## The density and volume per atom of crystals that contain oxygen

We calculated the density and volume per atom of 10 crystals that contain oxygen. The calculations used RPBE and were run in VASP. The calculations do not give the mean atomic mass. It is derived from the formula of each crystal.

| crystal | mean atomic mass (u) | density (g/cm³) | volume per atom (Å³) |
|---|---|---|---|
| MgO (wurtzite) | 20.15 | 2.68 | 12.48 |
| CO2 (I-42d) | 14.67 | 3.01 | 8.10 |
| TiO (P4/mmm) | 31.93 | 3.04 | 17.42 |
| Al2O3 (R-3c) | 20.39 | 3.80 | 8.92 |
| TiO2 (C2/m) | 26.62 | 3.82 | 11.56 |
| MnO (zinc blende) | 35.47 | 4.11 | 14.34 |
| HfIn4SiO6 (P1) | 63.49 | 4.92 | 21.45 |
| FeO (rock salt) | 35.92 | 5.79 | 10.31 |
| ZrO2 (fluorite) | 41.07 | 5.99 | 11.38 |
| SnO2 (rutile) | 50.24 | 6.46 | 12.91 |

The mean atomic mass and the density tend to rise together. A higher mean atomic mass usually comes with a higher density. An exception to the trend: HfIn4SiO6 has a higher mean atomic mass than ZrO2 (63.49 u against 41.07 u), but a lower density (4.92 g/cm³ against 5.99 g/cm³).

HfIn4SiO6 is less dense than ZrO2, although its atoms are heavier. They take up more room. The volume per atom is 21.45 Å³ for HfIn4SiO6 and 11.38 Å³ for ZrO2. The highest density belongs to SnO2, at 6.46 g/cm³. The lowest belongs to MgO, at 2.68 g/cm³. A similar mean atomic mass does not mean a similar density. MnO has 35.47 u and FeO has 35.92 u, but their densities are 4.11 g/cm³ and 5.79 g/cm³.